The table gives the densities calculated for 19 crystals that contain titanium. The calculations were performed with UPET at the PET-OMAD-S level. Unlike the other columns, the mean atomic mass is determined by the composition alone and was not calculated.

| crystal | density (g/cm³) | mean atomic mass (u) |
|---|---|---|
| LaTiAl4 (P6/mmm) | 4.15 | 49.12 |
| HfTiO4 (Pmc2_1) | 4.40 | 48.39 |
| ZrTi3Si8 (C222) | 4.41 | 38.29 |
| Ca2TiSnO6 (Pmm2) | 4.54 | 34.27 |
| ZrTi2MoSi8 (C222) | 4.92 | 42.30 |
| Ti4O5 (I4/m) | 5.11 | 30.16 |
| Ti2GaB (P6_3/mmc) | 5.11 | 44.07 |
| Zr2TiNiSi4 (Pm) | 5.35 | 50.17 |
| TiAlCu (I4mm) | 5.44 | 46.13 |
| Ti2Mo2Si3Ge (Pm) | 6.20 | 55.56 |
| Zr2TiTaSi4 (Pmm2) | 6.71 | 65.45 |
| TiCoAs (half-Heusler) | 7.09 | 60.57 |
| TiGa5Cu2 (I4/mmm) | 7.68 | 65.45 |
| Zr2HfTi2N5 (R3m) | 8.16 | 52.67 |
| TiAl2Ru3 (P-3m1) | 8.32 | 67.51 |
| Ti4PdPt3Si4 (P-43m) | 8.33 | 82.96 |
| TiMo7 (P2/m) | 9.76 | 89.94 |
| TiRu3 (I4/mmm) | 10.59 | 87.77 |
| Hf3TiC2N2 (P4mm) | 11.61 | 79.42 |

- The density ranges from 4.15 g/cm³ for LaTiAl4 to 11.61 g/cm³ for Hf3TiC2N2.
- A higher density is generally accompanied by a higher mean atomic mass, although the trend is not strict.
- An exception is found for Ti4O5 and LaTiAl4. The density of Ti4O5 is higher (5.11 g/cm³ against 4.15 g/cm³), yet its mean atomic mass is lower (30.16 u against 49.12 u).
- For LaTiAl4, a higher mean atomic mass is found than for Ti4O5, yet its density is lower. The reason is the volume per atom, which amounts to 19.7 Å³ for LaTiAl4 and 9.8 Å³ for Ti4O5. Because the density is the ratio of mean atomic mass to volume per atom, the larger volume of LaTiAl4 accounts for the difference.
- The mean density amounts to 4.68 g/cm³ for the 3 crystals that contain oxygen and to 7.11 g/cm³ for the others.